## Crystals of space group P-6m2, elastic constant C44, minimum optical phonon frequency and maximum zone-centre phonon frequency without LO shift

This table holds the calculated elastic constant C44, minimum optical phonon frequency and maximum zone-centre phonon frequency without LO shift of 13 crystals of space group P-6m2. The calculations were done in MACE at the MACE-MPA-0 level. Unlike the other columns, the mean atomic mass is simply worked out from the formula.

```
crystal,C44 (GPa),min. optical phonon at Γ (cm⁻¹),"max. phonon at Γ, no LO shift (cm⁻¹)",mean atomic mass (u)
Al6CoAg,9.0,-92.6,391.45,41
Sc2PtSnO6,24.2,-197.9,567.19,50
Nb3CN2,81.9,123.1,512.31,53
TaV2N3,59.6,100.7,421.63,54
Ga2CuAuO4,25.5,46.2,638.15,58
Sc2GaInSe6,22.3,-103.7,251.51,75
ZrHf5N6,126.0,60.3,588.31,89
Cu3Pd3Sn2,37.4,55.2,187.12,93
Ni3AgBi,13.2,27.4,221.62,99
Ru4GeSn,8.8,-97.6,259.36,99
Fe2SnPb,44.0,48.6,201.09,109
IrRu7,185.1,66.0,216.23,112
Hf4BiAsP2,113.6,65.2,343.00,132
```

- Looking at the elastic constant C44 column, the values range from 8.8 GPa for Ru4GeSn up to 185.1 GPa for IrRu7.
- In most cases, the crystal with the higher minimum optical phonon frequency also has the higher elastic constant C44.
- An exception: Al6CoAg has a minimum optical phonon frequency of -92.6 cm⁻¹ and Sc2PtSnO6 one of -197.9 cm⁻¹, so the minimum optical phonon frequency of Al6CoAg is higher. Even so, the elastic constant C44 of Al6CoAg (9.0 GPa) is lower than that of Sc2PtSnO6 (24.2 GPa).
- IrRu7 has a minimum optical phonon frequency of 66.0 cm⁻¹ and Hf4BiAsP2 one of 65.2 cm⁻¹, nearly the same. The elastic constant C44, however, comes out as 185.1 GPa for IrRu7 and 113.6 GPa for Hf4BiAsP2.

Some of the phonon frequencies in the table may be negative. These are imaginary frequencies written with a minus sign, and they show that the structure is not stable as given.